The table gives calculated values for 12 crystals that contain titanium. It shows the bulk modulus, volume per atom and shear modulus. We used PBEsol in VASP for all of them.

```
crystal       structure  bulk modulus (GPa)  volume per atom (Å³)  shear modulus (GPa)
Ti2VC3           I4/mmm              284.57                   9.5               203.55
HfTi3B8          P6/mmm              263.76                   8.8               262.22
HfTi2C3           P-3m1              258.44                  10.7               184.20
Ti4FeRe3          Im-3m              236.42                  14.2                99.20
Ti2GeSnO8           P-1              217.89                  10.6               107.55
SrTi2PbO6         Fm-3m              187.53                  11.9               107.22
TiCrH              Amm2              179.50                   9.7                73.35
TiSnPb2O6        P4/mmm              175.79                  12.8                90.39
TiNiSi     half-Heusler              170.65                  14.0               100.33
HfTiPb2O6           R3m              143.85                  13.1                44.04
TiTaAl4            Amm2              129.91                  15.7                86.08
TiS2              Fd-3m               52.92                  18.5                31.38
```

There is a trend in the table. Crystals with a larger volume per atom tend to have a lower bulk modulus. Compare Ti4FeRe3 with TiCrH. The volume per atom is larger for Ti4FeRe3 (14.2 Å³) than for TiCrH (9.7 Å³). But the bulk modulus of Ti4FeRe3 (236.42 GPa) is higher than that of TiCrH (179.50 GPa). The largest volume per atom belongs to TiS2, with 18.5 Å³. The smallest volume per atom belongs to HfTi3B8, with 8.8 Å³.